Values of densities of states near the Fermi level for 13 crystals of three elements are given below. They were calculated with VASP at the SCAN level. The crystal structures were relaxed beforehand with LDA. Mean atomic mass comes from the chemical formula, not from the calculations.

| crystal | structure | DOS within 0.2 eV of the Fermi level (states/eV per atom) | mean atomic mass (u) |
|---|---|---|---|
| HgPtPb | Imma | 0.38 | 200.96 |
| Hf4ZnPt | C2/m | 0.60 | 162.40 |
| HfTa2N3 | P-6 | 0.22 | 97.07 |
| Cu3AuAs2 | P-4m2 | 0.33 | 89.58 |
| Ta2RuN3 | P-6 | 0.58 | 84.17 |
| NiIr2Si6 | Immm | 0.24 | 67.96 |
| Zn3TeC | Pmmm | 0.20 | 67.15 |
| Si2GeSn | Pmma | 0.09 | 61.88 |
| K2TaCl6 | Fm-3m | 0.71 | 52.43 |
| Ni4Si3Ge | R3 | 0.31 | 48.96 |
| Al4CuAg | I422 | 0.33 | 46.56 |
| Co2NiSi6 | Immm | 0.20 | 38.34 |
| Al4SiC2 | R3m | 0.38 | 22.86 |

- For K2TaCl6 the density of states near the Fermi level is 0.71 states/eV per atom, the highest value here. For Si2GeSn it is 0.09 states/eV per atom, the lowest value.
- In this table the mean atomic mass and the density of states near the Fermi level show no clear relation.
- Of the crystals listed, 3 contain tantalum. Their mean density of states near the Fermi level is 0.50 states/eV per atom, against 0.31 states/eV per atom for the others.